Crystals of three elements: calculated volumes per atom

This table collects calculated volumes per atom for 13 crystals of three elements, obtained with r2SCAN in the unnamed code. The mean atomic mass is fixed by the formula of each crystal.

| crystal | structure | mean atomic mass (u) | volume per atom (Å³) |
|---|---|---|---|
| ZrSi7C8 | P3m1 | 23.99 | 11.014 |
| CaPd2Si2 | I4/mmm | 61.82 | 17.372 |
| CuSnSb | Pmn2_1 | 101.34 | 22.732 |
| CaCdF4 | P4/mmm | 38.08 | 13.234 |
| MgCN2 | P6_3/mmc | 16.08 | 10.855 |
| MgZn3Se4 | R-3m | 67.04 | 19.218 |
| MnCu2N2 | P-3m1 | 42.01 | 9.636 |
| MgZnO2 | P-4m2 | 30.42 | 11.800 |
| Hf2GeN4 | P-3m1 | 69.38 | 13.697 |
| RuPSe | P2_1/c | 70.34 | 16.413 |
| Zn2BeTe3 | Imm2 | 87.10 | 26.465 |
| WMo3N4 | P3m1 | 65.96 | 10.023 |
| GeSn4C3 | P-43m | 72.94 | 18.891 |

Crystals with a higher mean atomic mass tend to have a larger volume per atom. MnCu2N2 and ZrSi7C8 are one exception to this tendency: MnCu2N2 has the higher mean atomic mass (42.01 u against 23.99 u), yet its volume per atom is smaller (9.636 Å³ against 11.014 Å³).